The table lists the band gap, surface energy and ionisation energy of 7 films that contain tellurium, calculated with PBEsol in the unnamed plane-wave code.

```
crystal             crystal structure    film  band gap (eV)  surface energy (J/m²)  ionisation energy (eV)
Cs2TeCl6(111)                   Fm-3m   6.0 Å            2.7                   0.06                    6.06
ScZn2Te3H(11-20)                P-6m2   7.8 Å            0.7                   0.21                    5.24
CdTe(11-20)                  wurtzite   9.2 Å            1.7                   0.23                    5.42
MgZn2Cd2Te5(11-20)                R3m   4.5 Å            2.3                   0.25                    5.49
Ag2HgSiTe4(100)                 I-42m   6.3 Å            1.0                   0.37                    5.10
Cd6TeS5(100)                       C2  18.9 Å            1.1                   0.42                    5.69
Al2CuAgTe4(100)                 I-42m   6.1 Å            0.6                   0.73                    5.07
```

The band gap is largest for Cs2TeCl6(111), at 2.7 eV, and smallest for Al2CuAgTe4(100), at 0.6 eV. The band gap is usually larger where the ionisation energy is higher. The trend does not hold for ScZn2Te3H(11-20) and Ag2HgSiTe4(100), among others: ScZn2Te3H(11-20) has the higher ionisation energy of the two (5.24 eV against 5.10 eV) but a smaller band gap (0.7 eV against 1.0 eV).